**Summary of minimum direct gap and ionisation energy in films that contain silver**

For 13 films that contain silver, we calculated the minimum direct gap and ionisation energy with PBEsol, using the unnamed code, and collect the results here.

```
crystal	crystal structure	film	minimum direct gap (eV)	ionisation energy (eV)
AgBr(11-20)	wurtzite	13.1 Å	1.5	6.123
Ag2HgGeSe4(100)	I-42m	11.8 Å	0.9	5.870
GaAg2BS4(100)	I-4	11.0 Å	1.0	5.702
GaInAg2Se4(100)	I-4	12.0 Å	0.6	5.696
Na2Ag3Cl5(010)	C2/m	3.9 Å	2.8	5.677
Ag2S3(100)	Fdd2	6.0 Å	1.0	5.566
ZnGaAgSe3(010)	Cm	10.0 Å	1.3	5.524
GaAgBrN(11-20)	R3m	5.0 Å	0.8	5.519
Ag3PSe4(100)	Pmn2_1	7.8 Å	1.5	5.420
Ag2SnSeS2(100)	Cmc2_1	18.3 Å	0.5	5.243
Na3Ag2Cl5(010)	Immm	8.3 Å	2.0	5.132
Ag2O(111)	Pn-3m	8.1 Å	0.6	5.127
Na2In3AgS6(010)	C2/m	17.0 Å	1.2	4.935
```

- The largest minimum direct gap in the table belongs to Na2Ag3Cl5(010) (2.8 eV), the smallest to Ag2SnSeS2(100) (0.5 eV).
- No clear link between ionisation energy and minimum direct gap appears in these data.
- Averaged over the 3 entries that contain sodium, the minimum direct gap is 2.0 eV. For the rest it is 1.0 eV.
- The ionisation energy of GaAg2BS4(100) is 5.702 eV and that of Na2Ag3Cl5(010) is 5.677 eV, nearly equal, but the minimum direct gaps differ clearly, 1.0 eV versus 2.8 eV.